**The density and band gap of crystals of space group C2/m that contain oxygen**

The table lists the calculated density and band gap of 10 crystals of space group C2/m that contain oxygen, obtained at the vdW-DF-C09 level with SIESTA 5.4.2.

```
crystal,density (g/cm³),band gap (eV)
Sr2HfRuO6,7.15,0.0
NbV2IrO8,6.86,0.0
LiCo3O6,4.84,0.0
NbV2RuO8,5.71,0.0
CdSn3O4,6.86,0.7
Si3CO8,4.04,2.7
Ba2LaNbO6,6.26,3.0
YNbO4,4.47,3.2
Si3GeO8,4.71,3.4
Ca3V2O8,3.54,3.4
```

Crystals with a larger band gap mostly had a lower density. A counterexample came from CdSn3O4 and LiCo3O6: with 0.7 eV the band gap of CdSn3O4 was larger than the 0.0 eV of LiCo3O6, but its density of 6.86 g/cm³ was higher than 4.84 g/cm³.

The calculations left open whether all of these crystals could be made. A few existed only as predictions on paper.